This table collects calculated substitution energy, change in volume per atom and distance to the site's neighbours for 8 point defects in crystals that contain lithium, obtained with SevenNet-l3i5+D3(BJ) in SevenNet.

| crystal | crystal structure | defect | substitution energy (eV) | change in volume (%) | mean distance to neighbours (Å) |
|---|---|---|---|---|---|
| Li6BrCl5 | P2/m | F-doped, cell of 24 atoms | −1.5 | −2.9 | 2.3565 |
| LiBiCl6 | R-3 | Ni-doped, cell of 32 atoms | 1.8 | −1.9 | 2.3520 |
| Li3Bi | P6_3/mmc | Sb-doped, cell of 24 atoms | −0.4 | −1.1 | 2.8666 |
| LiInI2Br2 | P2/m | Ge-doped, cell of 24 atoms | 1.1 | −0.5 | 2.8661 |
| Li2CdSnS4 | Pmn2_1 | Se-doped, cell of 32 atoms | 0.4 | 0.9 | 2.5392 |
| LiTaO3 | R3c | Rh-doped, cell of 40 atoms | 5.3 | 1.2 | 2.2020 |
| LiHF2 | R-3m | O-doped, cell of 32 atoms | 3.2 | 1.4 | 1.0128 |
| LiInO2 | R-3m | As-doped, cell of 28 atoms | 4.5 | 7.0 | 2.5287 |

Among these crystals, the substitution energy is highest for Rh-doped LiTaO3 (5.3 eV) and lowest for F-doped Li6BrCl5 (−1.5 eV). The change in volume per atom and the substitution energy tend to rise together: a larger change in volume per atom usually goes with a higher substitution energy. Se-doped Li2CdSnS4 goes against this tendency: its change in volume per atom is larger than that of Ni-doped LiBiCl6 (0.9 % against −1.9 %), yet its substitution energy is lower (0.4 eV against 1.8 eV). All defects are neutral. Their energies refer to atoms exchanged with the pure elements.